The table lists the calculated volume per atom and formation energy of 9 crystals that contain indium, obtained with PBE in VASP 6.6.1. The column of mean atomic mass comes from the formula, not from the calculations.

| crystal | volume per atom (Å³) | formation energy (eV/atom) | mean atomic mass (u) |
|---|---|---|---|
| InB4P5 (Cm) | 13.9 | -0.1502 | 31 |
| Mg3In2SiO8 (Cm) | 11.7 | -2.2843 | 33 |
| YScAlInN4 (Pmm2) | 12.2 | -0.9428 | 41 |
| YSc2In3N6 (Cm) | 12.8 | -0.7332 | 51 |
| AlGaIn3P5 (Cm) | 24.0 | -0.3345 | 60 |
| Li4InAuGe2 (R-3m) | 16.3 | -0.3241 | 61 |
| Al2GaIn3As4P2 (C2) | 25.4 | -0.3348 | 69 |
| AlIn3BiP3 (Amm2) | 24.2 | -0.0253 | 84 |
| In6Bi5Sb (Pmm2) | 30.9 | -0.0084 | 155 |

In general, the volume per atom is larger for crystals whose formation energy is higher. Compared with Al2GaIn3As4P2, InB4P5 has the higher formation energy (-0.1502 eV/atom against -0.3348 eV/atom), yet its volume per atom is smaller, at 13.9 Å³ against 25.4 Å³. In6Bi5Sb has the highest formation energy in the table (-0.0084 eV/atom), and Mg3In2SiO8 has the lowest formation energy (-2.2843 eV/atom). The 4 crystals that contain phosphorus have a mean formation energy of -0.2112 eV/atom, the others one of -0.8586 eV/atom. Volumes from PBE are typically slightly larger than measured ones, which makes the densities slightly too low.